# Electron affinity, ionisation energy and band gap computed for single layers

The following data cover 10 single layers. For each crystal they give the electron affinity, ionisation energy and band gap, calculated with PBEsol+D3(BJ) in VASP. Before these calculations, all structures had been relaxed with PBE+D3(BJ).

```
crystal	electron affinity (eV)	ionisation energy (eV)	band gap (eV)
SnS2	5.24	6.739	1.5
P	4.23	4.931	0.7
BiSbTe3	4.39	5.146	0.8
As	3.89	4.141	0.3
AlOF	2.27	7.989	5.7
GeP	4.02	5.607	1.6
BiI3	3.99	6.492	2.5
GeAsSe	3.81	5.682	1.9
Bi2Te3	4.40	5.403	1.0
H3OF	1.64	8.841	7.2
```

In most cases, a higher ionisation energy goes with a larger band gap. A counterexample is found in SnS2 and GeAsSe. With 6.739 eV against 5.682 eV, SnS2 has the higher ionisation energy. With 1.5 eV against 1.9 eV, its band gap is still smaller than that of GeAsSe. H3OF shows the highest ionisation energy in the table, with 8.841 eV. As lies at the other end, with 4.141 eV.